**Computed minimum direct gap and effective electron mass for crystals that contain potassium**

We calculated the minimum direct gap and effective electron mass of 10 crystals that contain potassium with PBE, using Quantum ESPRESSO 7.5, and collected the results in this table. No calculation is needed for the mean atomic mass, since the formula fixes it.

| crystal | structure | minimum direct gap (eV) | electron mass (mₑ) | mean atomic mass (u) |
|---|---|---|---|---|
| KBaI3 | R-3 | 4.109 | 0.353 | 111.4 |
| KNa2SbI6 | P4/m | 0.483 | 0.130 | 96.8 |
| CsKTeCl6 | F-43m | 2.847 | 0.666 | 56.9 |
| KCdCl3 | cubic perovskite | 2.395 | 0.248 | 51.6 |
| KPbCO3F | P-6m2 | 3.738 | 0.626 | 46.5 |
| KYSn2O6 | P4/mmm | 1.894 | 0.204 | 46.1 |
| K2NaGaP2 | Ibam | 1.310 | 0.172 | 38.8 |
| KCaCl3 | cubic perovskite | 5.038 | 0.464 | 37.1 |
| KYTi2O6 | P4/mmm | 2.059 | 0.595 | 32.0 |
| KClO3 | R3m | 5.189 | 1.442 | 24.5 |

There is a general tendency here: the effective electron mass is mostly larger where the minimum direct gap is larger. KCaCl3 doesn't follow this tendency: its minimum direct gap is larger than that of CsKTeCl6 (5.038 eV against 2.847 eV), yet its effective electron mass is smaller (0.464 mₑ against 0.666 mₑ).

KBaI3 and KYTi2O6 also go against the trend. KBaI3 has the larger minimum direct gap (4.109 eV against 2.059 eV), yet its effective electron mass is smaller (0.353 mₑ against 0.595 mₑ). The 4 crystals that contain oxygen have a mean effective electron mass of 0.717 mₑ, the others one of 0.339 mₑ. The largest effective electron mass in the table belongs to KClO3, at 1.442 mₑ, and the smallest effective electron mass belongs to KNa2SbI6, at 0.130 mₑ.